We calculated the minimum direct gap and mean nearest-neighbour distance of 9 crystals that contain bismuth with LDA. The runs were done in GPAW. The table shows the results. The calculations do not give the mean atomic mass. The formula does.

```
crystal,structure,mean atomic mass (u),minimum direct gap (eV),mean nearest-neighbour distance (Å)
Bi2Te2Se,R3m,150,0.22,2.992
BiSeI,Pnma,138,1.37,2.887
BiSeBr,Pnma,123,1.47,2.834
BiSeCl,Pnma,108,1.57,2.797
Al2BiSb,P-4m2,96,0.67,2.669
AgBiS2,R-3m,95,1.03,2.713
KBiS2,R-3m,78,1.61,2.884
Ba2TaBiO6,Fm-3m,76,2.42,2.205
NaBiS2,I4_1/amd,74,0.79,2.778
```

Crystals with a higher mean atomic mass mostly have a larger mean nearest-neighbour distance. BiSeCl is an exception. Its mean atomic mass is higher than that of KBiS2 (108 u against 78 u). But its mean nearest-neighbour distance is smaller: 2.797 Å against 2.884 Å. Compare also Al2BiSb with NaBiS2. Al2BiSb has the higher mean atomic mass of the two (96 u and 74 u). Even so, the mean nearest-neighbour distance of Al2BiSb is smaller: 2.669 Å, against 2.778 Å for NaBiS2. Consider BiSeCl 2.797 Å, BiSeBr 2.834 Å, BiSeI 2.887 Å. One element goes down a group from each crystal to the next. The mean nearest-neighbour distance rises every time.